Below are 13 crystals of space group R3m that contain nitrogen. For each, the shear modulus and elastic constant C44 were calculated. The calculations used SevenNet-l3i5 in SevenNet 0.13.0.

| crystal | shear modulus (GPa) | C44 (GPa) |
|---|---|---|
| Hf4CrCN4 | 71 | 68 |
| Y2Sc2GaN5 | 90 | 91 |
| CdGeN2 | 46 | 44 |
| Y2ScAl2N5 | 42 | 22 |
| Y2Sc2AlN5 | 98 | 107 |
| ZrTi2Cr2N5 | 93 | 104 |
| Al3InP2N2 | 30 | 28 |
| Y2Sc2InN5 | 98 | 91 |
| VWN | 39 | 25 |
| Ga7As5N2 | 24 | 24 |
| ScAl2Ga2N5 | 67 | 37 |
| HfCrCN | 60 | 71 |
| ZnGeN2 | 73 | 67 |

In the series Y2Sc2AlN5 98 GPa, Y2Sc2GaN5 90 GPa, Y2Sc2InN5 98 GPa, one element changes, going down a group. The shear modulus does not move in one direction throughout. Crystals with a higher shear modulus mostly have a higher elastic constant C44 as well. Y2ScAl2N5 is an exception. Its shear modulus is higher than that of Al3InP2N2, 42 GPa against 30 GPa. Yet its elastic constant C44 is lower, 22 GPa against 28 GPa. Another counterexample is ZnGeN2 compared with HfCrCN. ZnGeN2 has the higher shear modulus (73 GPa vs. 60 GPa). Its elastic constant C44 is lower (67 GPa vs. 71 GPa). The mean shear modulus is 82 GPa for the 4 crystals that contain yttrium. It is 56 GPa for the remaining ones.